### Crystals of space group P-3m1, calculated densities

For 14 crystals of space group P-3m1 we have calculated the densities with PBE, and the runs were done in the unnamed code. The results are tabulated below. Unlike the other columns, the mean atomic mass is not a computed quantity but follows from the formula.

```
crystal   mean atomic mass (u)  density (g/cm³)
Hf                       178.5             13.1
Ba3Br2                   114.4              4.3
SnPb2S3                  104.9              6.6
In7O                     102.5              6.9
In2GeO                    79.6              6.0
PdPtSe4                  102.9              8.0
EuCd2Sb2                 124.1              6.8
La6N                     121.1              6.2
Ca2S3                     35.3              2.5
Sr2TlO2                   82.3              5.0
SiSn2                     88.5              4.8
In3Se                    105.9              6.2
InAgF2                    65.2              5.9
Bi3Te2                   176.4              8.1
```

Taken across the table, the crystals with the higher mean atomic mass mostly show the higher density too. It does not hold for Ba3Br2 against In7O: mean atomic mass 114.4 u against 102.5 u, but density 4.3 g/cm³ against 6.9 g/cm³, so the density of Ba3Br2 is lower. Volume per atom explains it: 43.99 Å³ for Ba3Br2 and 24.65 Å³ for In7O. That difference outweighs the heavier atoms of Ba3Br2, so Ba3Br2 ends up the less dense of the two. Density runs from 2.5 g/cm³ for Ca2S3 up to 13.1 g/cm³ for Hf.